Point defects in crystals that contain phosphorus, computed density of states near the Fermi level and defect formation energy

Calculated values of density of states near the Fermi level and defect formation energy for 10 point defects in crystals that contain phosphorus follow. Method: PBE. Program: GPAW.

| crystal | crystal structure | defect | DOS within 0.4 eV of the Fermi level (states/eV per atom) | defect formation energy (eV) |
|---|---|---|---|---|
| CuSnPF | P4/mmm | Sn-on-Cu antisite, cell of 32 atoms | 0.219 | 0.51 |
| Hf2Ti2P3 | R3 | P interstitial, cell of 29 atoms | 0.579 | 2.90 |
| Ta2AsP | Imm2 | As-on-Ta antisite (next to 2 As and 4 P), cell of 36 atoms | 0.294 | 3.71 |
| TiWPC | P-6m2 | P vacancy (next to 6 Ti), cell of 31 atoms | 0.456 | 2.45 |
| Al2AsP | R-3m | Al-on-P antisite, cell of 52 atoms | 0.299 | 1.78 |
| BeGeAsP | Pm | P vacancy (next to 3 Be and 1 Ge), cell of 31 atoms | 0.117 | 1.90 |
| AlIn2P3 | P-3m1 | In vacancy, cell of 23 atoms | 0.544 | 1.90 |
| TaWMo5P7 | P3m1 | Mo vacancy (site 4 of 5), cell of 41 atoms | 0.418 | 2.27 |
| In3Sb2P | P3m1 | Sb-on-P antisite, cell of 24 atoms | 0.064 | -0.04 |
| Al4SbPN2 | Pm | P-on-Sb antisite, cell of 32 atoms | 0.114 | -1.64 |

The highest density of states near the Fermi level belongs to the P interstitial in Hf2Ti2P3, at 0.579 states/eV per atom. The lowest density of states near the Fermi level belongs to the Sb-on-P antisite in In3Sb2P, at 0.064 states/eV per atom. In most cases, the defect formation energy is higher where the density of states near the Fermi level is higher. The In vacancy in AlIn2P3 runs against this: its density of states near the Fermi level is higher than that of the As-on-Ta antisite in Ta2AsP (0.544 states/eV per atom against 0.294 states/eV per atom), yet its defect formation energy is lower (1.90 eV against 3.71 eV).